### Band gaps for crystals of space group C2/m

The data cover 10 crystals of space group C2/m. Their band gaps were computed in Quantum ESPRESSO at the LDA level. The crystal structures had been relaxed with r2SCAN+D3(BJ) before these calculations. The column with the mean atomic mass comes from the formula alone.

```json
[
  {"crystal": "Pt3SnTe8", "band gap (eV)": 0.00, "mean atomic mass (u)": 143.73},
  {"crystal": "InSe", "band gap (eV)": 0.84, "mean atomic mass (u)": 96.90},
  {"crystal": "NbSbSe4", "band gap (eV)": 0.00, "mean atomic mass (u)": 88.43},
  {"crystal": "AlCl3", "band gap (eV)": 4.89, "mean atomic mass (u)": 33.33},
  {"crystal": "HfTeSe", "band gap (eV)": 0.00, "mean atomic mass (u)": 128.35},
  {"crystal": "MoSeS", "band gap (eV)": 0.80, "mean atomic mass (u)": 68.99},
  {"crystal": "ZrMo2O8", "band gap (eV)": 2.89, "mean atomic mass (u)": 37.37},
  {"crystal": "SiBr3", "band gap (eV)": 3.79, "mean atomic mass (u)": 66.95},
  {"crystal": "AlSe", "band gap (eV)": 1.10, "mean atomic mass (u)": 52.98},
  {"crystal": "Mo2SeS3", "band gap (eV)": 0.73, "mean atomic mass (u)": 61.18}
]
```

Split the table by whether the crystals contain selenium. The 6 that do have a mean band gap of 0.58 eV. The others average 2.89 eV. As a rule, a larger band gap comes with a lower mean atomic mass. The trend is clear but not strict. InSe and Mo2SeS3 form an exception. The band gap of InSe is 0.84 eV, against 0.73 eV for Mo2SeS3. The mean atomic mass of InSe is 96.90 u, which is higher than the 61.18 u of Mo2SeS3. Measured band gaps are usually larger than those calculated with LDA.